Calculations with PBE in Quantum ESPRESSO 7.5 have given us the density, formation energy and volume per atom of 10 crystals that contain titanium, which are set out in the table below.

```
crystal                    density (g/cm³)  formation energy (eV/atom)  volume per atom (Å³)
HfTi (C2/m)                            9.4                       0.035                 20.05
TiAu (CsCl type)                      11.7                      -0.313                 17.33
TiPd (CsCl type)                       8.0                      -0.469                 16.01
HfTiS4 (P-4m2)                         5.0                      -1.125                 19.50
TiAu2MoO6 (P4/mmm)                     8.7                      -1.264                 12.11
TiRuPb2O6 (I4/m)                       8.8                      -1.613                 12.49
Li2TiMoO6 (P4/mmm)                     3.7                      -2.237                 11.47
Ca2TiMnO6 (P4/mmm)                     4.1                      -2.654                 11.16
LaTiO3 (cubic perovskite)              6.3                      -3.166                 12.38
Ba2ZrTiO6 (Fm-3m)                      6.0                      -3.191                 14.04
```

The highest formation energy in the table belongs to HfTi (0.035 eV/atom), and the lowest to Ba2ZrTiO6 (-3.191 eV/atom). Looking across the table, the formation energy and the volume per atom mostly move together, so that a higher formation energy usually comes with a larger volume per atom. This tendency does not hold everywhere. TiAu2MoO6 has a higher formation energy than Ba2ZrTiO6 (-1.264 eV/atom against -3.191 eV/atom), yet its volume per atom of 12.11 Å³ is smaller than the 14.04 Å³ of Ba2ZrTiO6. Li2TiMoO6 and LaTiO3 form a further exception: Li2TiMoO6 has the higher formation energy of the two (-2.237 eV/atom against -3.166 eV/atom), yet its volume per atom of 11.47 Å³ is smaller than the 12.38 Å³ of LaTiO3. The 6 crystals that contain oxygen have a mean formation energy of -2.354 eV/atom, against -0.468 eV/atom for the remaining ones.